### Calculated degree of spin polarisation near the Fermi level, net spin moment per atom and Fermi velocity of elemental crystals

For 6 elemental crystals, the degree of spin polarisation near the Fermi level, net spin moment per atom and Fermi velocity were calculated with LDA using FLEUR, and the results are gathered in the following table. The calculations start from crystal structures that had already been relaxed with PBE.

```json
[
  {"crystal": "Ni", "structure": "bcc", "degree of spin polarisation (%)": 60, "net moment per atom (μB)": 0.53, "mean Fermi velocity (×10⁵ m/s)": 2.4},
  {"crystal": "Ni", "structure": "hcp", "degree of spin polarisation (%)": 82, "net moment per atom (μB)": 0.60, "mean Fermi velocity (×10⁵ m/s)": 1.9},
  {"crystal": "Co", "structure": "P6_3/mmc", "degree of spin polarisation (%)": 64, "net moment per atom (μB)": 1.58, "mean Fermi velocity (×10⁵ m/s)": 3.1},
  {"crystal": "Co", "structure": "fcc", "degree of spin polarisation (%)": 73, "net moment per atom (μB)": 1.58, "mean Fermi velocity (×10⁵ m/s)": 3.5},
  {"crystal": "Co", "structure": "I4/mmm", "degree of spin polarisation (%)": 79, "net moment per atom (μB)": 1.70, "mean Fermi velocity (×10⁵ m/s)": 3.0},
  {"crystal": "Fe", "structure": "bcc", "degree of spin polarisation (%)": 44, "net moment per atom (μB)": 2.11, "mean Fermi velocity (×10⁵ m/s)": 4.0}
]
```

As a rough tendency, rather than a strict rule, the Fermi velocity is higher for those crystals whose net spin moment per atom is larger. An exception can be seen in Co (I4/mmm) compared with Co (fcc), since Co (I4/mmm) has a larger net spin moment per atom (1.70 μB as opposed to 1.58 μB) but a lower Fermi velocity (3.0 ×10⁵ m/s as opposed to 3.5 ×10⁵ m/s). Of all the crystals listed, Fe shows the largest net spin moment per atom (2.11 μB), while the smallest net spin moment per atom belongs to Ni (bcc) (0.53 μB).